### Results for germanium-doped crystals: substitution energy and density of states near the Fermi level

Listed below are the substitution energy and density of states near the Fermi level of 16 germanium-doped crystals, as calculated with PBE using VASP.

| crystal | crystal structure | defect | substitution energy (eV) | DOS within 0.4 eV of the Fermi level (states/eV per atom) |
|---|---|---|---|---|
| V6Ni16Si7 | Fm-3m | Ge-doped, cell of 29 atoms | 1.088 | 0.927 |
| GaPt6Bi | P4/mmm | Ge-doped, cell of 32 atoms | 0.757 | 0.528 |
| FeSb3 | Im-3 | Ge-doped, cell of 32 atoms | 0.390 | 0.719 |
| Cu4SbAs | P4mm | Ge-doped, +2.25% biaxial strain in the (001) plane, cell of 24 atoms | 0.117 | 0.327 |
| TiSi | Pnma | Ge-doped, cell of 32 atoms | 0.433 | 0.426 |
| Al10WMo | P312 | Ge-doped, cell of 48 atoms | 0.576 | 0.209 |
| CuSi2P3 | P3m1 | Ge-doped, cell of 24 atoms | -0.188 | 0.324 |
| Mn2As | P4/nmm | Ge-doped, cell of 24 atoms | 0.278 | 0.680 |
| SrAg2Si2 | I4/mmm | Ge-doped, cell of 25 atoms | -0.097 | 0.314 |
| PdPtSi2 | P4mm | Ge-doped, cell of 32 atoms | 0.376 | 0.230 |
| SrPtAs | P6_3/mmc | Ge-doped, cell of 24 atoms | 0.517 | 0.528 |
| HfMnBe24 | C2/m | Ge-doped, cell of 26 atoms | 0.890 | 0.193 |
| W2MoSi6 | Immm | Ge-doped, cell of 27 atoms | 0.752 | 0.142 |
| TiTaSi4 | C2/m | Ge-doped, cell of 36 atoms | 0.472 | 0.424 |
| FeReAs | P-62m | Ge-doped, cell of 27 atoms | -0.006 | 0.837 |
| TiTaSi2 | Immm | Ge-doped, cell of 32 atoms | 0.260 | 0.501 |

No clear relation between the substitution energy and the density of states near the Fermi level is apparent in this table. Of the crystals listed, Ge-doped V6Ni16Si7 has the highest density of states near the Fermi level (0.927 states/eV per atom) and Ge-doped W2MoSi6 the lowest density of states near the Fermi level (0.142 states/eV per atom).